Results for films with (11-20) faces that contain ruthenium: mean nearest-neighbour distance, work function and surface energy

This page collects calculated mean nearest-neighbour distance, work function and surface energy for 8 films with (11-20) faces that contain ruthenium. The calculations used PBEsol as implemented in the unnamed plane-wave code.

| crystal | crystal structure | film | mean nearest-neighbour distance (Å) | work function (eV) | surface energy (J/m²) |
|---|---|---|---|---|---|
| RuO3(11-20) | P6_322 | 7.1 Å | 1.79 | 6.6 | 0.8 |
| CaRu2O6(11-20) | P-31m | 7.8 Å | 1.90 | 5.0 | 1.0 |
| Co3Ni2Ru(11-20) | P3m1 | 6.3 Å | 2.38 | 4.6 | 2.9 |
| Co3Ru4(11-20) | R-3m | 6.5 Å | 2.45 | 4.6 | 3.0 |
| V2Ru3Ge2(11-20) | R3m | 6.2 Å | 2.46 | 4.6 | 2.3 |
| TiTaAl2Ru4(11-20) | R-3m | 4.3 Å | 2.49 | 4.7 | 2.7 |
| TiNbAl2Ru4(11-20) | R-3m | 8.6 Å | 2.55 | 4.7 | 2.7 |
| RuW(11-20) | R-3m | 6.9 Å | 2.60 | 4.3 | 3.1 |

RuW(11-20) has the highest surface energy, at 3.1 J/m². RuO3(11-20) has the lowest, at 0.8 J/m². The work function mostly runs against the surface energy. A crystal whose surface energy is higher usually has a smaller work function. The tendency does not hold for TiTaAl2Ru4(11-20) and V2Ru3Ge2(11-20). With a surface energy of 2.7 J/m² against 2.3 J/m², TiTaAl2Ru4(11-20) still has a work function of 4.7 eV, which is larger than the 4.6 eV of V2Ru3Ge2(11-20).